The table lists the formation energy and volume per atom of 9 crystals that contain caesium. The values were calculated with PBE+U in VASP 6.6.1. The column for mean atomic mass is taken from the formula of each crystal. It is not a calculated result.

| crystal | formation energy (eV/atom) | mean atomic mass (u) | volume per atom (Å³) |
|---|---|---|---|
| Cs5RbMn2O5 (Cm) | -1.47 | 72 | 27.5 |
| Cs2MnTl2O4 (P2_1/m) | -1.42 | 88 | 23.6 |
| CsTmCrO4 (Imm2) | -2.64 | 60 | 22.4 |
| Cs2Fe4GeO9 (C2) | -1.77 | 44 | 21.0 |
| Cs3Co2F7 (Fmmm) | -2.67 | 54 | 18.1 |
| Cs3ZnFe2F9 (P6_3/mmc) | -2.76 | 50 | 16.8 |
| CsCrBeF6 (P2_1/m) | -3.18 | 34 | 16.0 |
| CsV3O8 (P2_1/m) | -2.38 | 34 | 15.8 |
| CsVTeO6 (Imma) | -1.98 | 45 | 14.7 |

The volume per atom and the mean atomic mass tend to rise together. A larger volume per atom usually goes with a higher mean atomic mass. Compare Cs2Fe4GeO9 and Cs3ZnFe2F9. The volume per atom is 21.0 Å³ for Cs2Fe4GeO9 and 16.8 Å³ for Cs3ZnFe2F9. The mean atomic mass is 44 u for Cs2Fe4GeO9 and 50 u for Cs3ZnFe2F9. So Cs2Fe4GeO9 has the larger volume per atom but the lower mean atomic mass.